For 20 point defects in crystals that contain iron, change in volume per atom and distance to the site's neighbours were calculated with MACE-MPA-0, using MACE. The results are collected below.

\begin{tabular}{lrrrr}
\hline
crystal & crystal structure & defect & change in volume (\%) & mean distance to neighbours (Å) \\
\hline
Fe2S3O12 & R-3 & Al-doped, cell of 34 atoms & -2.77 & 1.91 \\
Ti2FeCuO6 & R3 & Ga-doped, cell of 40 atoms & -0.66 & 2.05 \\
YFe3B4O12 & R32 & Co-doped, cell of 40 atoms & -0.21 & 2.05 \\
FeBO3 & R-3c & Ni-doped, cell of 40 atoms & -0.51 & 2.11 \\
Fe2CoNiB4 & Pm & Mn-doped, cell of 32 atoms & -0.04 & 2.13 \\
FeCoB & Ima2 & 12.5\% C & -0.59 & 2.14 \\
NaFeO2 & C2/m & Zn-doped, cell of 32 atoms & -1.66 & 2.28 \\
CaFe2As2 & I4/mmm & Co-doped, cell of 25 atoms & 0.18 & 2.32 \\
FeAs2 & Pnnm & Rh-doped, cell of 24 atoms & 2.26 & 2.45 \\
Fe7Co & Im-3m & Ni-doped, cell of 32 atoms & -0.02 & 2.50 \\
Fe2Ni5 & Immm & 20\% Co & 0.15 & 2.50 \\
Fe & R-3m & 3.12\% Co, +4.5\% biaxial strain in the (111) plane & -0.07 & 2.50 \\
FeNi2 & I4/mmm & Cr-doped, cell of 27 atoms & -0.23 & 2.51 \\
MnFeNi6 & Fm-3m & Co-doped, cell of 32 atoms & 0.05 & 2.51 \\
MnFeNi5Pt & P4/mmm & 10\% Li & 0.93 & 2.58 \\
GaFe3 & Cu3Au type & Ge-doped, cell of 32 atoms & -0.08 & 2.58 \\
Fe5Ni4Pt & P2/m & 25\% Cu & 0.92 & 2.60 \\
Fe6NiPt & Fm-3m & Cu-doped, cell of 32 atoms & 0.26 & 2.62 \\
VFeRu2 & Heusler & Mo-doped, cell of 32 atoms & 0.66 & 2.64 \\
FePd & R-3m & 6.25\% Ag & 0.37 & 2.73 \\
\hline
\end{tabular}

Distance to the site's neighbours and change in volume per atom mostly change together, with larger distances to the site's neighbours going along with larger changes in volume per atom. The trend does not always hold. Ge-doped GaFe3 has a larger distance to the site's neighbours than Rh-doped FeAs2 (2.58 Å against 2.45 Å), yet its change in volume per atom is smaller: -0.08 % compared with 2.26 %.

The tendency likewise fails for Cr-doped FeNi2 and Co-doped CaFe2As2. With 2.51 Å against 2.32 Å, Cr-doped FeNi2 has the larger distance to the site's neighbours, while its change in volume per atom (-0.23 %) is smaller than that of Co-doped CaFe2As2 (0.18 %). The mean distance to the site's neighbours is 2.08 Å among the 5 crystals that contain oxygen and 2.49 Å among the others. No crystal in the table exceeds the distance to the site's neighbours of FePd with 6.25% Ag, 2.73 Å, and none falls below that of Al-doped Fe2S3O12, 1.91 Å.